This table holds 7 crystals that contain tungsten. Each row gives the shear modulus and bulk modulus, calculated with SevenNet-0 in SevenNet.

```
crystal,structure,shear modulus (GPa),bulk modulus (GPa)
WMo3N4,C2/m,136,351.0
ReW2Mo,Ama2,82,346.8
W5MoSi3C3,P31m,74,264.0
TaW2Mo,P2/m,44,261.6
TaWMo2P4,Cm,62,216.4
TiWO5,Pmm2,61,151.1
Ca2CrWO8,I-4m2,21,61.0
```

- The shear modulus of WMo3N4 is 136 GPa. This is the highest value here. The lowest value belongs to Ca2CrWO8, at 21 GPa.
- The shear modulus and the bulk modulus tend to rise together. A higher shear modulus usually goes with a higher bulk modulus.
- TaW2Mo has a shear modulus of 44 GPa and a bulk modulus of 261.6 GPa. TaWMo2P4 has a higher shear modulus, 62 GPa. Its bulk modulus, 216.4 GPa, is nonetheless lower. This pair goes against the trend.